Crystals of space group I4mm: volume per atom, shear modulus, elastic constant C13 and density

Using MACE-MPA-0 as implemented in MACE, the volume per atom, shear modulus, elastic constant C13 and density were computed for 15 crystals of space group I4mm. The table summarizes these values.

| crystal | volume per atom (Å³) | shear modulus (GPa) | C13 (GPa) | density (g/cm³) |
|---|---|---|---|---|
| TiTa3VC5 | 10.62 | 214.3 | 146 | 10.975 |
| TaNbMoC3 | 11.11 | 184.6 | 175 | 10.109 |
| CoNiRu | 12.02 | 120.9 | 170 | 10.072 |
| CaLaAlO4 | 12.29 | 87.9 | 124 | 5.209 |
| CoCuPt | 13.11 | 78.1 | 143 | 13.403 |
| VW4Si9Ge | 13.59 | 171.6 | 138 | 9.059 |
| Ba3HfSnO7 | 16.11 | 63.9 | 73 | 7.054 |
| SmNiPtSi2 | 16.74 | 35.4 | 96 | 9.131 |
| CeGaNi2As | 16.74 | 33.6 | 81 | 7.977 |
| SrPd2AsP | 19.16 | 29.4 | 73 | 7.044 |
| LiGdAl3 | 19.36 | 36.5 | 45 | 4.205 |
| YZnPt | 19.78 | 19.0 | 80 | 9.778 |
| YBiTeO2 | 20.22 | 30.9 | 47 | 7.513 |
| Ca4BiPO | 25.05 | 32.8 | 21 | 3.941 |
| SrPBr | 31.39 | 10.8 | 0 | 3.500 |

Among the crystals in the table, TiTa3VC5 has the highest shear modulus, at 214.3 GPa, and SrPBr the lowest, at 10.8 GPa. As a rule, though not without exceptions, the crystals whose shear modulus is higher are those whose volume per atom is smaller. The comparison of VW4Si9Ge with CaLaAlO4 runs against this pattern. Although VW4Si9Ge has a higher shear modulus (171.6 GPa versus 87.9 GPa), its volume per atom of 13.59 Å³ is larger than that of CaLaAlO4 (12.29 Å³).

A calculation of this kind does not reveal whether a crystal can be made. Some of the crystals considered here exist only on paper.